The table below gives the lattice parameter a, bulk modulus, transverse speed of sound and longitudinal speed of sound of 12 crystals with the rock-salt structure that contain selenium. All values were calculated with PET-OMAD-S in UPET 0.3.1.

```
crystal   a (Å)  bulk modulus (GPa)  transverse speed of sound (km/s)  longitudinal speed of sound (km/s)
PbSe     6.1044                47.8                             1.609                                3.03
BaSe     6.5614                39.1                             2.012                                3.62
SnSe     5.9464                56.9                             1.900                                3.73
CdSe     5.6305                66.1                             2.064                                3.87
LaSe     6.0201                85.5                             1.688                                4.09
YSe      5.6896                77.0                             1.996                                4.25
CuSe     5.0427               109.4                             1.779                                4.36
ZnSe     5.2711                77.3                             2.378                                4.40
NiSe     4.8970               129.0                             2.128                                4.76
CaSe     5.8678                47.8                             2.874                                4.82
MgSe     5.4465                63.1                             3.157                                5.31
ScSe     5.3960                95.6                             2.826                                5.37
```

In most cases, the crystals with a larger lattice parameter a are those with a lower bulk modulus. Compare LaSe with MgSe. The lattice parameter a of LaSe is larger (6.0201 Å against 5.4465 Å), while its bulk modulus is higher (85.5 GPa against 63.1 GPa), contrary to the tendency.

Going down a group in the series ScSe 95.6 GPa, YSe 77.0 GPa, LaSe 85.5 GPa, the bulk modulus does not change in one direction throughout. No crystal in the table exceeds the bulk modulus of NiSe, which is 129.0 GPa, and none falls below that of BaSe, which is 39.1 GPa.